The table below lists the density and maximum atomic spin moment of 12 crystals that contain copper, all calculated with PBEsol in GPAW.

```
crystal,density (g/cm³),max. spin moment of an atom (μB)
CoCu2SnS4 (Fmm2),4.81,1.79
MgFeCuMo (P4mm),7.13,2.39
ZrTiCu2 (P4mm),7.16,0.59
MnAlCuSn (P4mm),7.32,2.44
CeCu2Ge2 (I4/mmm),8.10,0.39
MnCu3 (Cmmm),8.54,3.17
CrFeNiCu (P4mm),8.68,2.26
Fe3Co2Cu7 (P-4m2),8.93,2.59
CoNiCu2 (Cm),9.30,1.60
CoNiCu2 (P3m1),9.33,1.66
NiCuIr (P3m1),14.22,0.45
CoCuAu2 (C2/m),14.77,1.73
```

As far as this table shows, the maximum atomic spin moment cannot be told from the density. For MgFeCuMo, the density is 7.13 g/cm³ and the maximum atomic spin moment is 2.39 μB. For ZrTiCu2, the density is nearly the same at 7.16 g/cm³, while the maximum atomic spin moment is clearly different at 0.59 μB. At one end of the range lies CoCuAu2, with a density of 14.77 g/cm³. At the other lies CoCu2SnS4, with 4.81 g/cm³.